For 9 crystals of space group Pn-3m we calculated formation energy and volume per atom with PET-OMAD-S, using UPET, and collected the results in the table. Mean atomic masses are listed for reference. They follow from the formula alone.

<table>
<tr><th>crystal</th><th>mean atomic mass (u)</th><th>formation energy (eV/atom)</th><th>volume per atom (Å³)</th></tr>
<tr><td>SiC2N4</td><td>15</td><td>-0.249</td><td>21.2</td></tr>
<tr><td>Cd3P2</td><td>80</td><td>0.152</td><td>23.2</td></tr>
<tr><td>Zn3Sb2</td><td>88</td><td>0.173</td><td>24.5</td></tr>
<tr><td>NaLi3Te2</td><td>50</td><td>-0.953</td><td>25.2</td></tr>
<tr><td>Ag2S</td><td>83</td><td>0.037</td><td>25.3</td></tr>
<tr><td>Cd3As2</td><td>97</td><td>0.116</td><td>25.5</td></tr>
<tr><td>Cd3Sb2</td><td>116</td><td>0.149</td><td>30.0</td></tr>
<tr><td>Hg3Sb2</td><td>169</td><td>0.219</td><td>30.6</td></tr>
<tr><td>Cd3Bi2</td><td>151</td><td>0.219</td><td>32.6</td></tr>
</table>

Crystals with a larger volume per atom mostly have a higher mean atomic mass as well. An exception appears with NaLi3Te2 (volume per atom 25.2 Å³, mean atomic mass 50 u) and Cd3P2 (volume per atom 23.2 Å³, mean atomic mass 80 u): the crystal with the larger volume per atom, NaLi3Te2, has the lower mean atomic mass.